### Films with (11-20) faces: minimum direct gap, electron affinity and surface energy

For 10 films with (11-20) faces, the minimum direct gap, electron affinity and surface energy were calculated with PBEsol using GPAW, and the results are collected in the table below.

```json
[
  {"crystal": "In3Sb2As(11-20)", "crystal structure": "P3m1", "film": "6.8 Å", "minimum direct gap (eV)": 0.556, "electron affinity (eV)": 4.513, "surface energy (J/m²)": 0.483},
  {"crystal": "GeSnTeSe(11-20)", "crystal structure": "R3m", "film": "8.4 Å", "minimum direct gap (eV)": 0.684, "electron affinity (eV)": 4.107, "surface energy (J/m²)": 0.324},
  {"crystal": "Hg3Te2S(11-20)", "crystal structure": "P3m1", "film": "6.7 Å", "minimum direct gap (eV)": 0.790, "electron affinity (eV)": 4.342, "surface energy (J/m²)": 0.178},
  {"crystal": "Cs2PtC2(11-20)", "crystal structure": "P-3m1", "film": "8.4 Å", "minimum direct gap (eV)": 0.850, "electron affinity (eV)": 1.557, "surface energy (J/m²)": 0.319},
  {"crystal": "CdSnSb2(11-20)", "crystal structure": "P3m1", "film": "4.6 Å", "minimum direct gap (eV)": 0.953, "electron affinity (eV)": 4.114, "surface energy (J/m²)": 0.331},
  {"crystal": "ScInPN(11-20)", "crystal structure": "R3m", "film": "5.6 Å", "minimum direct gap (eV)": 1.107, "electron affinity (eV)": 3.891, "surface energy (J/m²)": 0.810},
  {"crystal": "GaAlSb2(11-20)", "crystal structure": "P3m1", "film": "4.3 Å", "minimum direct gap (eV)": 1.385, "electron affinity (eV)": 3.869, "surface energy (J/m²)": 0.489},
  {"crystal": "AlCuTe2(11-20)", "crystal structure": "R-3m", "film": "7.9 Å", "minimum direct gap (eV)": 1.752, "electron affinity (eV)": 3.559, "surface energy (J/m²)": 0.436},
  {"crystal": "InP(11-20)", "crystal structure": "wurtzite", "film": "4.1 Å", "minimum direct gap (eV)": 1.932, "electron affinity (eV)": 3.667, "surface energy (J/m²)": 0.546},
  {"crystal": "TiTl2F6(11-20)", "crystal structure": "P-3m1", "film": "5.9 Å", "minimum direct gap (eV)": 3.960, "electron affinity (eV)": 3.574, "surface energy (J/m²)": 0.168}
]
```

Of the crystals in the table, TiTl2F6(11-20) has the largest minimum direct gap (3.960 eV) and In3Sb2As(11-20) the smallest (0.556 eV). In most cases, a larger minimum direct gap is accompanied by a smaller electron affinity. Compared with Cs2PtC2(11-20), GaAlSb2(11-20) has the larger minimum direct gap (1.385 eV against 0.850 eV) and nevertheless the larger electron affinity (3.869 eV against 1.557 eV), contrary to the tendency.